The table lists the band gap, lattice parameter a and formation energy of 6 crystals of space group R3, calculated with r2SCAN+rVV10 in the unnamed plane-wave code.

```
crystal        band gap (eV)  a (Å)  formation energy (eV/atom)
Co3Si4Ge               0.000  6.076                       0.096
Cu4SiGeSn2O12          0.000  5.051                      -1.472
TiZn2SnO6              3.184  5.181                      -2.225
TiZn2GeO6              3.031  5.038                      -2.235
TiZn2PbO6              2.131  5.250                      -1.967
Co3PdSi4               0.000  6.310                      -0.405
```

Going down the group for the varied element, the band gap changes direction along the way (TiZn2GeO6 3.031 eV, TiZn2SnO6 3.184 eV, TiZn2PbO6 2.131 eV). A higher formation energy mostly goes with a smaller band gap.

Compared with TiZn2GeO6, TiZn2SnO6 has a higher formation energy, -2.225 eV/atom against -2.235 eV/atom, and nevertheless a larger band gap, 3.184 eV against 3.031 eV. A mean band gap of 2.782 eV is found for the 3 crystals that contain titanium, against 0.000 eV for all others.